### Defect formation energy, maximum gap near the Fermi level and maximum atomic spin moment for a set of point defects in crystals that contain nitrogen

The values below are calculated, not measured. They give the defect formation energy, maximum gap near the Fermi level and maximum atomic spin moment of 12 point defects in crystals that contain nitrogen, from r2SCAN runs in VASP.

| crystal | crystal structure | defect | defect formation energy (eV) | max. gap near the Fermi level (eV) | max. spin moment of an atom (μB) |
|---|---|---|---|---|---|
| ScInN2 | Cm | Sc vacancy (site 2 of 3), cell of 35 atoms | 10.30 | 0.775 | 0.53 |
| Al4GaInN6 | Cm | Al vacancy (site 1 of 4), cell of 23 atoms | 9.53 | 1.064 | 0.51 |
| SiGe3Sn2N8 | R3m | Sn vacancy (6-fold site), cell of 27 atoms | 6.56 | 0.467 | 0.47 |
| ScAlInN3 | P3m1 | N interstitial, cell of 49 atoms | 2.72 | 0.824 | 0.40 |
| Y2ScAlN4 | R3m | Sc vacancy, cell of 31 atoms | 9.91 | 0.491 | 0.31 |
| AlGa3P2N2 | Cm | Al vacancy, cell of 31 atoms | 4.39 | 0.328 | 0.31 |
| NaNO3 | R-3c | N interstitial, cell of 31 atoms | 2.40 | 1.357 | 0.30 |
| ZnN6 | C2 | Cl interstitial, cell of 29 atoms | 0.87 | 3.339 | 0.22 |
| ZrSi5N8 | I-4 | N vacancy (next to 3 Si), cell of 27 atoms | 5.22 | 1.180 | 0.20 |
| Ga2B3N5 | Cm | N vacancy (site 5 of 5), cell of 29 atoms | 4.82 | 1.392 | 0.16 |
| Sc2GaIn2N5 | Cm | N vacancy (site 2 of 5), cell of 29 atoms | 2.99 | 1.240 | 0.14 |
| AlBN2 | Pmc2_1 | N vacancy (next to 2 Al and 2 B), cell of 63 atoms | 4.98 | 1.787 | 0.14 |

Group the crystals that contain indium. There are 4 of them, with a mean maximum atomic spin moment of 0.40 μB. The others average 0.26 μB. The table shows a trend. When the maximum gap near the Fermi level is larger, the maximum atomic spin moment is mostly smaller. Compare the Al vacancy in Al4GaInN6 and the Al vacancy in AlGa3P2N2: maximum gap near the Fermi level 1.064 eV and 0.328 eV, maximum atomic spin moment 0.51 μB and 0.31 μB. Here the crystal with the larger maximum gap near the Fermi level has the larger maximum atomic spin moment, against the trend. The defects are neutral. Their energies are for atoms exchanged with the pure elements.